### Band gap and formation energy for a set of crystals of space group C2/m that contain oxygen

This file holds band gap and formation energy for 9 crystals of space group C2/m that contain oxygen. The values come from PBEsol calculations run in GPAW 26.7.0. Unlike the other values, the mean atomic mass does not come from the calculations. It is fixed by the formula.

\begin{tabular}{lrrr}
\hline
crystal & mean atomic mass (u) & band gap (eV) & formation energy (eV/atom) \\
\hline
CdBi2O6 & 69.6 & 0.00 & -0.8403 \\
In3Ag5O4 & 79.0 & 0.00 & -0.2071 \\
Sr2FeTeO6 & 45.5 & 0.30 & -1.8172 \\
PbGeO3 & 65.6 & 1.12 & -1.4055 \\
Zr2TiGeO8 & 35.9 & 1.47 & -2.8849 \\
ZrHfSi2Ge4O16 & 36.3 & 1.70 & -2.3497 \\
NbNO & 41.0 & 1.70 & -1.8143 \\
GeO2 & 34.9 & 2.12 & -1.7287 \\
Mg2P2O7 & 20.2 & 5.50 & -2.5683 \\
\hline
\end{tabular}

The table shows a trend. Where the mean atomic mass is higher, the formation energy is mostly higher. Compare Sr2FeTeO6 and GeO2. Sr2FeTeO6 has the higher mean atomic mass, 45.5 u against 34.9 u. But its formation energy is lower, -1.8172 eV/atom against -1.7287 eV/atom. In3Ag5O4 has the highest formation energy in the table, -0.2071 eV/atom. Zr2TiGeO8 has the lowest formation energy, -2.8849 eV/atom.